# Calculated distance to the site's neighbours and change in volume per atom of point defects in crystals that contain selenium

None of the numbers below were measured. The distance to the site's neighbours and change in volume per atom of these 14 point defects in crystals that contain selenium were calculated with r2SCAN+rVV10 in the unnamed code.

```
crystal       crystal structure                      defect  mean distance to neighbours (Å)  change in volume (%)
Ge4TeSeS2                    Pm                       25% N                           1.9194                −4.113
GeSb2Te2Se2                 R3m   P-doped, cell of 28 atoms                           2.8799                −1.696
Sn2Pb5Se3S4                Imm2                       25% P                           2.8859                −1.654
ZrMoSe4                   P-6m2   P-doped, cell of 24 atoms                           2.5310                −1.611
PbSe                  rock salt  Zr-doped, cell of 32 atoms                           2.7557                −1.102
WMo2Te4Se2                P-6m2   P-doped, cell of 36 atoms                           2.3683                −1.092
Cu2ZnSnSe4                  I-4  Au-doped, cell of 40 atoms                           2.5397                −0.922
V2Mo2Te7Se                 P3m1                      25% Fe                           2.6142                −0.555
WSe2                   P6_3/mmc  Si-doped, cell of 24 atoms                           2.3994                −0.068
Mo4Se3S5                   P3m1                      20% As                           2.5673                −0.036
Sb4Te3Se3                  C2/m                    8.33% Cl                           3.1509                 1.177
V2Se                     P4/nmm  Te-doped, cell of 24 atoms                           2.7383                 2.613
GaCuSe2                   I-42d  Ti-doped, cell of 32 atoms                           2.5299                 2.778
Ag2HgSiSe2S2                 C2  Cl-doped, cell of 32 atoms                           2.1163                 2.872
```

Knowing the distance to the site's neighbours of a crystal here tells you little about its change in volume per atom.